This table collects calculated values of net spin moments per atom for 7 crystals that contain oxygen. The calculations used revPBE as implemented in SIESTA. The calculations start from structures relaxed with another method, PBEsol. The column of mean atomic masses is taken from the formulas rather than computed.

| crystal | structure | mean atomic mass (u) | net moment per atom (μB) |
|---|---|---|---|
| Rh3O4 | Fd-3m | 53.2 | 0.000 |
| Ba2YRuO6 | Fm-3m | 56.1 | 0.300 |
| Ti3InO6 | R3 | 35.4 | 0.299 |
| TiIn3O6 | R3 | 48.8 | 0.056 |
| Fe3O4 | Fd-3m | 33.1 | 1.285 |
| V3CrO8 | Cmmm | 27.7 | 0.416 |
| BiFeO3 | C2/m | 62.6 | 0.716 |

Of all crystals in the table, Fe3O4 has the largest net spin moment per atom, at 1.285 μB. The smallest net spin moment per atom belongs to Rh3O4, at 0.000 μB. In these data, the net spin moment per atom and the mean atomic mass appear unrelated. With a net spin moment per atom of 0.300 μB, Ba2YRuO6 is close to Ti3InO6 at 0.299 μB. Its mean atomic mass of 56.1 u, however, lies well apart from the 35.4 u of Ti3InO6.